Table of density and band gap for crystals that contain oxygen

The table below gives the density and band gap of 10 crystals that contain oxygen. I calculated all values with PBE in GPAW.

```json
[
  {"crystal": "CaOsSeO2 (P4/mmm)", "density (g/cm³)": 6.781, "band gap (eV)": 0.0},
  {"crystal": "Hf3WO8 (Cmmm)", "density (g/cm³)": 9.327, "band gap (eV)": 0.0},
  {"crystal": "Ba2MnNiO6 (P4/mmm)", "density (g/cm³)": 6.459, "band gap (eV)": 0.0},
  {"crystal": "InAgO2 (P6_3/mmc)", "density (g/cm³)": 6.921, "band gap (eV)": 0.3},
  {"crystal": "Ti2MnZnO6 (R3)", "density (g/cm³)": 4.787, "band gap (eV)": 1.1},
  {"crystal": "GeHClO (Pmm2)", "density (g/cm³)": 3.229, "band gap (eV)": 1.6},
  {"crystal": "ZrSnO3 (cubic perovskite)", "density (g/cm³)": 5.938, "band gap (eV)": 1.8},
  {"crystal": "Si2SnO6 (C2/c)", "density (g/cm³)": 3.956, "band gap (eV)": 3.0},
  {"crystal": "NbAsO5 (P4/nmm)", "density (g/cm³)": 4.308, "band gap (eV)": 3.2},
  {"crystal": "Zr2GeO6 (C222)", "density (g/cm³)": 2.861, "band gap (eV)": 4.5}
]
```

Where one crystal has a larger band gap than another, its density is in most cases lower. InAgO2 does not fit this tendency: its band gap is larger than that of Ba2MnNiO6 (0.3 eV against 0.0 eV), yet its density is higher (6.921 g/cm³ against 6.459 g/cm³).